We calculated the basal-plane Drude plasma energy, product of resistivity and mean free path and density of states near the Fermi level of 13 crystals that contain aluminium with PBEsol, using VASP 6.6.1. The results are collected in the table.

```
crystal   structure  basal-plane Drude plasma energy (eV)  resistivity × mean free path (×10⁻¹⁶ Ω m²)  DOS within 0.2 eV of the Fermi level (states/eV per atom)
CaAl2Ge2      P-3m1                                   2.2                                        63.7                                                      0.122
CaAl2Si2      P-3m1                                   2.6                                        49.8                                                      0.147
Zr2AlN         R-3m                                   3.9                                        17.2                                                      0.367
Al3Pt2        P-3m1                                   5.9                                        17.1                                                      0.173
NbAl3Ni2     P4/mmm                                   4.9                                        12.1                                                      0.400
Al3Cu2Pt     P4/mmm                                   7.2                                        11.5                                                      0.270
Al2CuRh3     P4/mmm                                   5.3                                        11.0                                                      0.516
Al2Pt     CdI2 type                                   6.1                                        10.6                                                      0.343
TaAlRhRu       P4mm                                   4.8                                        10.3                                                      0.578
AlWPC          P3m1                                   4.7                                         9.0                                                      0.535
TiAlNiIr       P4mm                                   4.4                                         8.8                                                      0.823
ZrAlC2         R-3m                                   5.8                                         7.9                                                      0.578
AlCu2        P4/nmm                                   9.8                                         6.5                                                      0.370
```

The density of states near the Fermi level ranges from 0.122 states/eV per atom for CaAl2Ge2 to 0.823 states/eV per atom for TiAlNiIr. Crystals with a higher density of states near the Fermi level mostly have a smaller product of resistivity and mean free path.

The tendency does not hold for TaAlRhRu and AlCu2. With 0.578 states/eV per atom against 0.370 states/eV per atom, TaAlRhRu has the higher density of states near the Fermi level, but with 10.3 ×10⁻¹⁶ Ω m² against 6.5 ×10⁻¹⁶ Ω m², its product of resistivity and mean free path is larger. The 3 crystals that contain platinum have a mean density of states near the Fermi level of 0.262 states/eV per atom. For the others, the mean is 0.444 states/eV per atom. Whether each of these crystals can be made is not something these calculations answer. Some of them exist only on paper.